We calculated the minimum direct gaps of 13 crystals that contain sulfur. The method was r2SCAN0, and the runs were done in VASP. One point on the geometry. The structures come from an earlier relaxation with PBE. The mean atomic mass is not a calculated result. It follows directly from the formula.

```json
[
  {"crystal": "NaLiSO (P3m1)", "mean atomic mass (u)": 19.50, "minimum direct gap (eV)": 2.399},
  {"crystal": "GaCuS2 (I-42d)", "mean atomic mass (u)": 49.35, "minimum direct gap (eV)": 2.805},
  {"crystal": "TaNbCu2S6 (Pmc2_1)", "mean atomic mass (u)": 59.33, "minimum direct gap (eV)": 1.967},
  {"crystal": "CsLiSO (P3m1)", "mean atomic mass (u)": 46.98, "minimum direct gap (eV)": 2.925},
  {"crystal": "ZnS (P6_3mc)", "mean atomic mass (u)": 48.72, "minimum direct gap (eV)": 4.306},
  {"crystal": "Cu3TeS3Cl (R3m)", "mean atomic mass (u)": 56.23, "minimum direct gap (eV)": 2.767},
  {"crystal": "AlCuS2 (I-42d)", "mean atomic mass (u)": 38.66, "minimum direct gap (eV)": 4.038},
  {"crystal": "ScCuS2 (I-42d)", "mean atomic mass (u)": 43.16, "minimum direct gap (eV)": 3.360},
  {"crystal": "Zn3TeSeS (P3m1)", "mean atomic mass (u)": 72.46, "minimum direct gap (eV)": 2.237},
  {"crystal": "Zn3CdSe2S2 (P3m1)", "mean atomic mass (u)": 66.33, "minimum direct gap (eV)": 2.764},
  {"crystal": "Cd3TeSeS (P3m1)", "mean atomic mass (u)": 95.98, "minimum direct gap (eV)": 1.719},
  {"crystal": "Zn5TeSeS3 (R3m)", "mean atomic mass (u)": 62.97, "minimum direct gap (eV)": 2.109},
  {"crystal": "CuBiS2 (I-42d)", "mean atomic mass (u)": 84.16, "minimum direct gap (eV)": 2.051}
]
```

Put the mean atomic mass next to the minimum direct gap. Where the mean atomic mass is higher, the minimum direct gap is mostly smaller. Not every pair follows this. For ZnS, the mean atomic mass is 48.72 u, above the 19.50 u of NaLiSO. But the minimum direct gap of ZnS is 4.306 eV, which is larger than the 2.399 eV of NaLiSO. Take GaCuS2 and ZnS. The mean atomic mass barely differs, 49.35 u versus 48.72 u. The minimum direct gap does differ, 2.805 eV versus 4.306 eV.